## Distance to the site's neighbours and substitution energy for a set of point defects in crystals that contain bismuth

For 11 point defects in crystals that contain bismuth, the distance to the site's neighbours and substitution energy were calculated with PET-MAD-S 1.6 using UPET and are given below.

```
crystal     crystal structure                             defect  mean distance to neighbours (Å)  substitution energy (eV)
BiSb3Te6                    –  As-doped, sheet, cell of 30 atoms                             2.61                      0.70
NiBi                NiAs type         As-doped, cell of 32 atoms                             2.51                     -0.26
GaBiTeO6                 P312         Zn-doped, cell of 54 atoms                             2.07                      2.23
La2Bi                  I4/mmm         Ta-doped, cell of 30 atoms                             3.23                      4.50
In2Ag3BiO6               C2/m         Sn-doped, cell of 36 atoms                             2.10                      0.07
Li2NbBiO6                  R3         Mo-doped, cell of 40 atoms                             1.95                     -5.73
BaBiO3                    R-3         Se-doped, cell of 30 atoms                             1.83                      1.09
Ca4InBi                  P4mm         Hf-doped, cell of 24 atoms                             3.66                      2.22
CaHgBi           half-Heusler         Mg-doped, cell of 24 atoms                             3.14                      0.00
ScBi2SbTe6                  –  Cd-doped, sheet, cell of 20 atoms                             3.09                     -0.18
AlGaBi2                 P-4m2         Sn-doped, cell of 32 atoms                             2.91                      0.29
```

With 3.66 Å, the distance to the site's neighbours of Hf-doped Ca4InBi is the largest in the table. That of Se-doped BaBiO3, 1.83 Å, is the smallest. The substitution energy and the distance to the site's neighbours vary largely independently of each other in the table. Crystals that contain oxygen, 4 in number, average 1.99 Å in distance to the site's neighbours, while the remaining crystals average 3.02 Å.